### Calculated change in volume per atom, density of states near the Fermi level and distance to the site's neighbours of point defects in crystals that contain lead

For 9 point defects in crystals that contain lead we compute the change in volume per atom, density of states near the Fermi level and distance to the site's neighbours with PBEsol in GPAW. The table gives the values.

| crystal | crystal structure | defect | change in volume (%) | DOS within 0.4 eV of the Fermi level (states/eV per atom) | mean distance to neighbours (Å) |
|---|---|---|---|---|---|
| Si3Ge5Pb2 | I-4m2 | 20% P | -1.4 | 0.28 | 2.5111 |
| GePb3C2 | P3m1 | 25% B | 0.3 | 0.24 | 2.3321 |
| Ge3Pb | P6_3mc | Sb-doped, cell of 32 atoms | -0.2 | 0.22 | 2.6678 |
| Ag5Pb2O6 | P-31m | 25% In | -2.2 | 0.07 | 2.1825 |
| CaCdPb | P-62m | 16.7% Sc | -1.7 | 0.30 | 3.5468 |
| YPb3 | Cu3Au type | 25% Ca | 1.0 | 0.52 | 3.4171 |
| Si5Pb | P3m1 | Al-doped, cell of 24 atoms | -2.1 | 0.12 | 2.4112 |
| GePb | zinc blende | 25% Al | -7.1 | 0.31 | 2.5208 |
| Li3Pb | Fm-3m | Ag-doped, cell of 32 atoms | -0.9 | 0.30 | 2.8454 |

Crystals with a higher density of states near the Fermi level mostly have a larger distance to the site's neighbours as well. Si3Ge5Pb2 with 20% P departs from this tendency. Its density of states near the Fermi level is higher than that of Sb-doped Ge3Pb (0.28 states/eV per atom against 0.22 states/eV per atom), but its distance to the site's neighbours is smaller (2.5111 Å against 2.6678 Å). The largest value of the density of states near the Fermi level belongs to YPb3 with 25% Ca (0.52 states/eV per atom) and the smallest to Ag5Pb2O6 with 25% In (0.07 states/eV per atom).